We calculated the volume per atom, minimum optical phonon frequency and Poisson's ratio of 15 crystals that contain gallium with PET-OMat-S, using UPET 0.3.1, and collected the results in the table below.

```
crystal      structure  volume per atom (Å³)  min. optical phonon at Γ (cm⁻¹)  Poisson's ratio
Ga2In2Bi3As       Pmm2                 34.24                               21             0.29
CaGa2Te4          Cccm                 32.27                               27             0.27
Al3GaIn2Sb6       P3m1                 32.25                               24             0.27
AlGa5SbAs5          Pm                 24.84                               50             0.24
SrAlGaS4        P4/nbm                 24.31                               55             0.25
Al3Ga3As4P2         Cm                 22.68                               66             0.24
Al5GaAs3P3        P3m1                 22.18                               49             0.25
GaInS3             R3c                 20.82                               57             0.38
Al2GaAs2N         P3m1                 19.33                               58             0.31
AlGa2AsN2         P3m1                 14.95                               87             0.27
GaIn3N4          P-43m                 14.91                              119             0.28
AlGaIn3N5          R3m                 14.10                               58             0.29
Sc3GaInN5           Cm                 11.52                              100             0.25
Sc4GaN5           I4/m                 11.26                               60             0.23
Sc2AlGa3N6        P2/m                 10.23                               98             0.26
```

The minimum optical phonon frequency does not follow the Poisson's ratio in any clear way. The highest Poisson's ratio belongs to GaInS3 (0.38), the lowest Poisson's ratio to Sc4GaN5 (0.23).